Calculated with r2SCAN in the unnamed code: minimum direct gap and density of 8 crystals that contain sulfur.

```
crystal            minimum direct gap (eV)  density (g/cm³)
Pb5Te2Se2S (R3m)                       0.9              8.0
Pb6SeS5 (P-6m2)                        1.6              6.2
Ag3AsS4 (Pmn2_1)                       0.8              4.8
Zr2HfTiS8 (P-4m2)                      0.6              4.6
LiIn2AgS4 (I-4)                        1.7              4.1
BiPS4 (Cmcm)                           1.7              3.9
AgCSN (R3m)                            3.0              3.0
Ca2SF2 (P-3m1)                         4.1              2.9
```

The table shows a tendency: a higher density goes mostly with a smaller minimum direct gap. The tendency does not always hold. For Pb5Te2Se2S, the density is higher than for Zr2HfTiS8 (8.0 g/cm³ against 4.6 g/cm³), and still its minimum direct gap is larger (0.9 eV against 0.6 eV). Of all entries, Pb5Te2Se2S shows the highest density (8.0 g/cm³) and Ca2SF2 the lowest (2.9 g/cm³).